Here the calculated band gaps are shown for 9 crystals of space group Amm2. The values come from HSE06 calculations carried out in VASP. The crystal structures used here were relaxed beforehand with PBEsol. The mean atomic mass in the table is not a result of the calculations. It follows directly from the chemical formula.

```
crystal	mean atomic mass (u)	band gap (eV)
ZnCdCu4Pb2Te8	116.7	0.00
KHf2BiO6	70.1	5.11
Cu4Hg2GeSnS8	68.9	0.93
PbTiO3	60.6	3.04
TaSbO5	54.7	2.82
BaCaZr2O6	45.6	4.96
BaCaTi2O6	36.9	3.56
Ca2ZrTiO6	31.5	4.45
NaLi5S6	20.8	1.10
```

The two ends of the band gap column are KHf2BiO6, whose value of 5.11 eV is the largest, and ZnCdCu4Pb2Te8, whose value of 0.00 eV is the smallest. The values in the table do not show any clear tendency linking the mean atomic mass with the band gap. Taken together, the 6 crystals in the table that contain oxygen have a mean band gap of 3.99 eV. For the other crystals, the mean is 0.68 eV.